I calculated the density of states near the Fermi level, work function and mean nearest-neighbour distance of 18 sheets that contain hafnium with PBEsol, using VASP, and the values are collected in the table below.

| crystal | DOS within 0.2 eV of the Fermi level (states/eV per atom) | work function (eV) | mean nearest-neighbour distance (Å) |
|---|---|---|---|
| Hf3VS8 | 0.339 | 5.84 | 2.4441 |
| HfSn2Te4SeS | 0.235 | 5.23 | 2.7289 |
| HfTaSn2S8 | 0.140 | 5.71 | 2.5018 |
| Hf3Te2Se3S | 0.215 | 4.86 | 2.6485 |
| HfWS4 | 0.509 | 6.05 | 2.4351 |
| HfPbPBr | 0.400 | 4.06 | 2.6327 |
| ZrHfTaSe6 | 0.324 | 4.99 | 2.6168 |
| HfTiMoS6 | 0.576 | 5.66 | 2.4272 |
| ZrHfBi2ICl | 0.517 | 4.38 | 2.7542 |
| HfWTe4 | 0.597 | 4.51 | 2.7647 |
| Hf3NbSe8 | 0.365 | 5.11 | 2.6221 |
| Hf2PTe2 | 0.343 | 4.91 | 2.6962 |
| Hf2MoS6 | 0.564 | 5.67 | 2.4635 |
| Hf4MoSe10 | 0.452 | 5.41 | 2.6132 |
| Hf3TaSe8 | 0.335 | 4.99 | 2.6170 |
| Hf2V2Se5S3 | 0.344 | 5.39 | 2.4699 |
| HfWSe4 | 0.537 | 4.84 | 2.5718 |
| ZrHf2TaSe8 | 0.310 | 5.06 | 2.6215 |

Of all the crystals here, HfWTe4 has the highest density of states near the Fermi level, 0.597 states/eV per atom, and HfTaSn2S8 the lowest density of states near the Fermi level, 0.140 states/eV per atom. As far as I can tell, knowing the mean nearest-neighbour distance of a crystal in this set tells you little about its density of states near the Fermi level.